The table lists the electron affinity, band gap and ionisation energy of 9 sheets that contain sulfur, calculated with SCAN in GPAW 26.7.0. Structural relaxation had been performed beforehand with PBE+D3(BJ).

```
crystal                            form  electron affinity (eV)  band gap (eV)  ionisation energy (eV)
ZrS2     turned 180°, S over a deeper S                     5.3            1.4                     6.7
ZrHfS4                     single layer                     5.3            1.4                     6.7
HfTiS4                         2 layers                     5.8            0.6                     6.3
MoS2                       single layer                     4.3            1.9                     6.2
SiS2                       single layer                     3.1            3.7                     6.8
PtS2                           3 layers                     4.8            0.8                     5.6
WS2        turned 180°, S over a hollow                     4.0            1.6                     5.5
Cu2WS4                         2 layers                     4.2            1.7                     5.9
SnS2                           3 layers                     5.4            1.6                     7.0
```

Across the table, the electron affinity mostly decreased where the band gap increased. One deviation concerned SnS2 and PtS2. Although SnS2 had the larger band gap, with 1.6 eV against 0.8 eV, its electron affinity (5.4 eV) was larger than that of PtS2 (4.8 eV). The largest electron affinity in the table was found for HfTiS4, at 5.8 eV, and the smallest for SiS2, at 3.1 eV.